# Table of minimum direct gap, formation energy and density for crystals that contain tin

For 8 crystals that contain tin, the minimum direct gap, formation energy and density were calculated with PBE+D3(BJ) using the unnamed code. The values are given below.

| crystal | structure | minimum direct gap (eV) | formation energy (eV/atom) | density (g/cm³) |
|---|---|---|---|---|
| Sn3Se4S2 | P-3m1 | 0.9 | -0.418 | 5.5 |
| HfSn2SeS5 | Cm | 0.7 | -0.834 | 5.2 |
| ZrSn2Se3S3 | P3m1 | 1.1 | -0.800 | 5.1 |
| Sn3Se2S4 | P-3m1 | 0.9 | -0.478 | 5.0 |
| Sn5Se3S7 | P3m1 | 0.8 | -0.484 | 5.0 |
| Mg3Sn5O8 | P4mm | 1.3 | -1.679 | 4.8 |
| ZrSn2SeS5 | P3m1 | 1.1 | -0.886 | 4.6 |
| GeSnF8 | C2/m | 3.7 | -2.325 | 4.2 |

The lowest formation energy is obtained for GeSnF8 (-2.325 eV/atom) and the highest formation energy for Sn3Se4S2 (-0.418 eV/atom). A higher density mostly goes together with a higher formation energy in this table. A counterexample is given by HfSn2SeS5 and Sn3Se2S4. Although HfSn2SeS5 has the higher density (5.2 g/cm³ against 5.0 g/cm³), a lower formation energy is obtained for it (-0.834 eV/atom against -0.478 eV/atom).

It cannot be concluded from such calculations that every one of these crystals can be synthesised. Some are known only as hypothetical structures.